All values in the table come from PBEsol calculations in VASP, and they cover the mean nearest-neighbour distance and effective electron mass of 6 sheets that contain boron.

\begin{tabular}{lrr}
\hline
crystal & mean nearest-neighbour distance (Å) & electron mass (mₑ) \\
\hline
B2CS & 1.6997 & 0.46 \\
B6Se2C3S & 1.7227 & 0.47 \\
InBCO & 1.8811 & 0.50 \\
ScBCO & 1.8216 & 1.04 \\
B2SeC & 1.7373 & 0.42 \\
GaBCO & 1.7535 & 0.48 \\
\hline
\end{tabular}

Of all the crystals here, ScBCO has the largest effective electron mass (1.04 mₑ) and B2SeC the smallest (0.42 mₑ). Crystals with a larger effective electron mass mostly have a larger mean nearest-neighbour distance as well, though not in every case.

B2CS and B2SeC go the other way. The effective electron mass is 0.46 mₑ for B2CS and 0.42 mₑ for B2SeC, so larger for B2CS, but the mean nearest-neighbour distance of B2CS is smaller, 1.6997 Å against 1.7373 Å. A mean effective electron mass of 0.67 mₑ holds for the 3 crystals that contain oxygen, compared with 0.45 mₑ for the others.